# Calculated density and longitudinal speed of sound: crystals that contain indium

For 9 crystals that contain indium, we calculated the density and longitudinal speed of sound with PBE, using VASP 6.6.1. The results are collected in the table.

| crystal | structure | density (g/cm³) | longitudinal speed of sound (km/s) |
|---|---|---|---|
| SrInN | P4_2/mmc | 5.275 | 4.163 |
| In4SbP3 | P-43m | 4.857 | 4.207 |
| Ga2InAs3 | P6_3mc | 5.156 | 4.351 |
| AlGaIn2S6 | R3 | 4.230 | 5.268 |
| AlIn2Cu3O6 | C2/m | 5.814 | 5.805 |
| Mg2In2O5 | P6_3/mmc | 4.937 | 6.122 |
| YScInN3 | P3m1 | 6.149 | 6.957 |
| Y2ScInN4 | R-3m | 6.057 | 7.048 |
| InBN2 | P-4m2 | 6.260 | 7.475 |

If you compare the density and the longitudinal speed of sound column, you will see that a higher density mostly goes with a higher longitudinal speed of sound. SrInN and AlGaIn2S6 go against this tendency. The density is 5.275 g/cm³ for SrInN and 4.230 g/cm³ for AlGaIn2S6, so it is higher for SrInN, but the longitudinal speed of sound of SrInN is lower: 4.163 km/s compared with 5.268 km/s. Averaged over the 4 crystals that contain nitrogen, the density comes to 5.935 g/cm³. The other crystals average 4.999 g/cm³.